**Crystals of three elements: densities of states near the Fermi level**

For this report I calculated the densities of states near the Fermi level of 8 crystals of three elements, using PBE in CP2K 2026.2, and the results are gathered in the table below. The crystal structures had already been relaxed with r2SCAN before these calculations were done. It should be said that the mean atomic mass is taken from the formula and is not an output of the calculations.

| crystal | DOS within 0.2 eV of the Fermi level (states/eV per atom) | mean atomic mass (u) |
|---|---|---|
| Pt6Si2Pb (P-6) | 0.200 | 159.3 |
| Pd6Si2Ge (P-62m) | 0.214 | 85.3 |
| Zn3Ag3Si2 (Pmm2) | 0.313 | 72.0 |
| NbPbS2 (P6_3/mmc) | 0.327 | 91.1 |
| IrWO6 (P4/mmm) | 0.387 | 59.0 |
| ZrTiSe4 (R-3m) | 0.517 | 75.8 |
| LuInPd (P-62m) | 0.625 | 132.1 |
| WMoN (I-4m2) | 0.625 | 97.9 |

For these crystals, the density of states near the Fermi level and the mean atomic mass seem to vary independently of each other. For the 3 crystals that contain silicon, the average density of states near the Fermi level comes to 0.242 states/eV per atom, against 0.496 states/eV per atom for the remaining crystals.